Calculations with PET-OMat-S in UPET 0.3.1 gave the volume per atom and density shown below for 8 crystals of space group P4/mbm that contain tin. No calculation is needed for the mean atomic mass, which follows from the formula.

\begin{tabular}{lrrr}
\hline
crystal & mean atomic mass (u) & volume per atom (Å³) & density (g/cm³) \\
\hline
CsSnI3 & 126.5 & 48.9 & 4.30 \\
Sr2ZrSnO6 & 48.1 & 14.0 & 5.71 \\
Li2Sn5 & 86.8 & 24.0 & 6.01 \\
Sc2Ni2Sn & 65.2 & 17.1 & 6.34 \\
Sc2Ag2Sn & 84.9 & 21.0 & 6.71 \\
Pr2SnPb2 & 163.0 & 31.5 & 8.58 \\
Sc2Au2Sn & 120.5 & 20.7 & 9.65 \\
Lu2Pd2Sn & 136.3 & 21.1 & 10.73 \\
\hline
\end{tabular}

Most crystals with a higher mean atomic mass also show a larger volume per atom. One exception is Pr2SnPb2 against CsSnI3: Pr2SnPb2 has the higher mean atomic mass (163.0 u against 126.5 u), yet its volume per atom is smaller (31.5 Å³ against 48.9 Å³).